# Calculated ionisation energy, layer spacing, electron affinity and minimum direct gap for sheets that contain sulfur

Below are 7 sheets that contain sulfur. For each, the ionisation energy, layer spacing, electron affinity and minimum direct gap were calculated with LDA, using GPAW.

| crystal | form | ionisation energy (eV) | layer spacing (Å) | electron affinity (eV) | minimum direct gap (eV) |
|---|---|---|---|---|---|
| SnS2 | parallel, S over a deeper S | 6.8 | 5.68 | 5.42 | 1.64 |
| ZrS2 | turned 180°, S over S | 6.5 | 6.19 | 5.69 | 1.50 |
| HfS2 | 5 layers | 6.3 | 5.69 | 5.54 | 1.65 |
| WS2 | parallel, S over S | 5.8 | 6.79 | 4.08 | 1.98 |
| HfSeS | 4 layers | 5.8 | 5.81 | 5.43 | 1.36 |
| PtS2 | 2 layers | 5.6 | 4.59 | 4.95 | 1.10 |
| WSeS | 4 layers | 4.7 | 6.21 | 3.88 | 1.79 |

The layer spacing spans a range from 4.59 Å for PtS2 to 6.79 Å for WS2. The minimum direct gap and the layer spacing tend to rise together. Where the minimum direct gap is larger, the layer spacing is mostly larger too. SnS2 is an exception. Its minimum direct gap is larger than that of HfSeS (1.64 eV against 1.36 eV). Yet its layer spacing, 5.68 Å, is smaller than that of HfSeS, 5.81 Å.